## Calculated elastic constant C12, elastic constant C44 and elastic constant C11, crystals of space group P4/mmm that contain tin

Calculated values of elastic constant C12, elastic constant C44 and elastic constant C11 for 11 crystals of space group P4/mmm that contain tin are given below. All runs used PBE in VASP 6.6.1.

```
crystal,C12 (GPa),C44 (GPa),C11 (GPa)
SrHf2SnO6,83,71.0,329.5
SrCaSn2O6,78,70.6,281.3
CaSnSO2,66,33.8,250.5
LaIn2Sn,44,28.5,82.0
MgSnS2,55,25.4,103.7
MgSnSe2,48,21.6,91.1
CuSnPF,34,20.8,88.8
MgSnTe2,40,17.5,76.9
ZnSnPF,29,17.2,50.9
SnPbTeS,44,15.6,77.2
LaPd2Sn,76,10.2,127.0
```

The table showed a tendency for the elastic constant C11 to be higher in crystals whose elastic constant C12 was higher. One case ran the other way: SnPbTeS, with the higher elastic constant C12 (44 GPa against 34 GPa for CuSnPF), had an elastic constant C11 of 77.2 GPa, lower than the 88.8 GPa of CuSnPF. For the 3 crystals that contain oxygen, the mean elastic constant C11 came to 287.1 GPa. For the remaining crystals it came to 87.2 GPa.